# Elemental crystals: density and volume per atom

The table below gives the density and volume per atom of 7 elemental crystals, calculated with Stillinger-Weber in LAMMPS 22 Jul 2025.

| crystal | structure | density (g/cm³) | volume per atom (Å³) |
|---|---|---|---|
| Si | I-43m | 2.07 | 22.545 |
| Si | Cmcm | 2.11 | 22.096 |
| Si | C2/m | 2.21 | 21.128 |
| Si | P6_3/mmc | 2.33 | 20.023 |
| Si | diamond | 2.33 | 20.023 |
| Si | R-3 | 2.59 | 17.997 |
| Si | Ia-3 | 2.61 | 17.898 |

In the table, Si (I-43m) has the largest volume per atom and Si (Ia-3) the smallest volume per atom, with values of 22.545 Å³ and 17.898 Å³ respectively.